**Crystals with the fluorite structure: calculated band gap, mean nearest-neighbour distance and density**

We begin with a table of 8 crystals with the fluorite structure. It shows the band gap, mean nearest-neighbour distance and density of each crystal, calculated in VASP 6.6.1 with r2SCAN+rVV10.

| crystal | band gap (eV) | mean nearest-neighbour distance (Å) | density (g/cm³) |
|---|---|---|---|
| SnCl2 | 2.92 | 2.97 | 3.89 |
| AcH2 | 0.00 | 2.55 | 7.42 |
| SrF2 | 7.48 | 2.50 | 4.34 |
| NiW2 | 0.00 | 2.48 | 15.06 |
| CoGe2 | 0.00 | 2.42 | 7.81 |
| CaF2 | 7.92 | 2.35 | 3.24 |
| MgF2 | 7.35 | 2.12 | 3.54 |
| VO2 | 0.00 | 2.04 | 5.27 |

Broadly speaking, the density decreases as the band gap increases in this set, so that a larger band gap generally means a lower density. The trend does not hold for SrF2 and SnCl2. Although the band gap of SrF2 is larger (7.48 eV compared with 2.92 eV), its density of 4.34 g/cm³ is higher than the 3.89 g/cm³ of SnCl2. The series MgF2 7.35 eV, CaF2 7.92 eV, SrF2 7.48 eV is instructive. Only one element changes, moving down a group of the periodic table, but the band gap does not change in one direction throughout.